## Defect formation energy and maximum shift of a host atom of hydrogen interstitials in crystals that contain selenium

Calculations with LDA, performed in CP2K, provide the defect formation energy and maximum shift of a host atom of the 8 hydrogen interstitials in crystals that contain selenium tabulated below.

| crystal | crystal structure | defect | defect formation energy (eV) | max. shift of a host atom (Å) |
|---|---|---|---|---|
| Ga4TeSeS2 | P3m1 | H interstitial, cell of 33 atoms | 1.56 | 0.701 |
| Al2GaInSe6 | R3 | H interstitial, cell of 31 atoms | 0.88 | 0.458 |
| Mo4Se7S | Pm | H interstitial, cell of 25 atoms | 0.76 | 0.056 |
| MoTeSe | P-6m2 | H interstitial, cell of 25 atoms | 0.73 | 0.032 |
| MoSeS | P-6m2 | H interstitial, cell of 25 atoms | 0.66 | 0.056 |
| Ti2Se3S | P3m1 | H interstitial, cell of 25 atoms | 0.39 | 0.078 |
| SnSe2 | P6_3mc | H interstitial, −3% biaxial strain in the (0001) plane, cell of 25 atoms | 0.26 | 0.326 |
| SnSeS | I4_1md | H interstitial, cell of 25 atoms | -0.03 | 0.171 |

No clear relation between maximum shift of a host atom and defect formation energy can be seen in this table. The defects are neutral, and their energies are for atoms exchanged with the pure elements.